# Worked example with crystals that contain tin and their minimum direct gaps

For this exercise we took 16 crystals that contain tin and calculated their minimum direct gaps with rev-vdW-DF2, using VASP 6.6.1. The results are in the table. Before these calculations, the crystal structures had been relaxed with r2SCAN. We did not calculate the mean atomic mass. It came straight from the formula of each crystal.

```
crystal             minimum direct gap (eV)  mean atomic mass (u)
Ba2ZrSnO6 (Fm-3m)                      4.17                 58.06
Si2SnO6 (C222)                         3.30                 30.10
SiGeSnO6 (P1)                          3.14                 35.05
SrHf2SnO6 (P4/mmm)                     3.07                 65.93
BaHf2SnO6 (P4/mmm)                     3.00                 70.90
Ba3Ti2SnO9 (Cmmm)                      2.36                 51.36
GeSnO4 (P321)                          2.29                 42.56
SnSiO4 (Cmmm)                          2.25                 35.13
ZrHfSn2O6 (Pmm2)                       2.00                 60.31
SnO2 (P6_222)                          2.00                 50.24
ZnSn2O3 (C2/m)                         1.70                 58.47
SrSnS2 (P2_1/c)                        1.42                 67.61
GeSnO4 (Cmmm)                          1.11                 42.56
Ge6Sn2TeSe7 (Pm)                       0.36                 84.60
Si3Sn (C2/m)                           0.34                 50.74
Si4Sn (I-4m2)                          0.21                 46.21
```

The minimum direct gap was largest for Ba2ZrSnO6 at 4.17 eV and smallest for Si4Sn at 0.21 eV. In this set of crystals, the mean atomic mass told us little about the minimum direct gap. We saw no clear pattern between them.